### Elastic constant C44, density and Drude plasma energy of crystals that contain strontium: calculated values

Calculations with r2SCAN in the unnamed plane-wave code gave the elastic constant C44, density and Drude plasma energy for 6 crystals that contain strontium, which are tabulated below.

\begin{tabular}{lrrrr}
\hline
crystal & structure & C44 (GPa) & density (g/cm³) & Drude plasma energy (eV) \\
\hline
SrSi2 & CdI2 type & 46.52 & 3.385 & 2.93 \\
SrSi2 & R-3m & 42.91 & 3.195 & 1.87 \\
SrAl2 & cubic Laves & 42.09 & 3.332 & 5.35 \\
SrPdGe3 & I4mm & 38.62 & 6.616 & 5.25 \\
SrCdSi & P-6m2 & 23.91 & 4.664 & 2.80 \\
SrCd & CsCl type & 21.52 & 5.037 & 5.19 \\
\hline
\end{tabular}

Across the table, the elastic constant C44 mostly decreased where the density increased. Against this tendency, the density of SrSi2 (CdI2 type) (3.385 g/cm³) exceeded that of SrSi2 (R-3m) (3.195 g/cm³), while the elastic constant C44 of SrSi2 (CdI2 type), at 46.52 GPa, was higher than that of SrSi2 (R-3m), at 42.91 GPa. The highest elastic constant C44 in the table was found for SrSi2 (CdI2 type), at 46.52 GPa, and the lowest for SrCd, at 21.52 GPa.